A survey of volumes per atom in crystals of two elements

For 12 crystals of two elements, we collect here the volumes per atom as calculated with PBE using VASP. Note on the columns: the mean atomic mass is derived from the formula, not from the calculations.

```
crystal   structure  mean atomic mass (u)  volume per atom (Å³)
AgO2           Pa-3                 46.62                 12.95
KAl3     Cu3Au type                 30.01                 23.34
Cs2Ge3         P4mm                 96.74                 39.41
MgH       rock salt                 12.66                 11.72
KI3        P6_3/mmc                104.95                 44.45
SnH2          F-43m                 40.24                 11.84
Bi3O          Pm-3n                160.73                 25.79
BAs3     Cu3Au type                 58.89                 16.86
SnC2       P6_3/mmc                 47.58                 18.62
Sc4Te        P6/mmm                 61.48                 33.35
GaB2           Immm                 30.45                 11.65
Na2Os      P6_3/mmc                 78.74                 18.71
```

There is a general trend for the volume per atom to be larger where the mean atomic mass is higher. AgO2 does not fit this tendency: its mean atomic mass is higher than that of KAl3 (46.62 u against 30.01 u), yet its volume per atom is smaller (12.95 Å³ against 23.34 Å³).

Bi3O and Cs2Ge3 also go against the tendency. With 160.73 u, Bi3O has the higher mean atomic mass of the two (Cs2Ge3: 96.74 u), but its volume per atom of 25.79 Å³ is smaller than the 39.41 Å³ found for Cs2Ge3. The largest volume per atom in the table belongs to KI3 (44.45 Å³), and the smallest to GaB2 (11.65 Å³).